### Silver vacancies: outward shift of the neighbours, defect formation energy and maximum shift of a host atom

8 silver vacancies are listed below with their outward shift of the neighbours, defect formation energy and maximum shift of a host atom. All values were calculated with SevenNet-l3i5 in SevenNet 0.13.0.

```
crystal	crystal structure	defect	mean outward shift of neighbours (Å)	defect formation energy (eV)	max. shift of a host atom (Å)
Al3CoAg2	P3m1	Ag vacancy (next to 6 Ag, 3 Al and 3 Co), cell of 23 atoms	-0.064	0.589	0.302
Ta2Al5Ag	P4/mmm	Ag vacancy, cell of 31 atoms	-0.088	0.381	0.300
Cu2AgSn	P2_1/m	Ag vacancy, cell of 31 atoms	-0.063	0.329	0.232
Al2CoAg	P4/mmm	Ag vacancy, cell of 31 atoms	-0.071	0.101	0.206
Li3Ag	Fm-3m	Ag vacancy, cell of 31 atoms	-0.048	0.363	0.157
ZnAg3	Cmmm	Ag vacancy (next to 10 Ag and 2 Zn), cell of 31 atoms	-0.048	0.573	0.079
InAg6Sn	P4/mmm	Ag vacancy (site 1 of 2), cell of 31 atoms	-0.042	0.349	0.076
AlAgO2	R-3m	Ag vacancy, cell of 27 atoms	0.046	0.654	0.046
```

The Ag vacancy in AlAgO2 has the largest outward shift of the neighbours in the table (0.046 Å), and the Ag vacancy in Ta2Al5Ag has the smallest outward shift of the neighbours (-0.088 Å). In most cases, the outward shift of the neighbours is smaller where the maximum shift of a host atom is larger. The Ag vacancy in Al3CoAg2 runs against this: its maximum shift of a host atom is larger than that of the Ag vacancy in Ta2Al5Ag (0.302 Å against 0.300 Å), yet its outward shift of the neighbours is larger (-0.064 Å against -0.088 Å).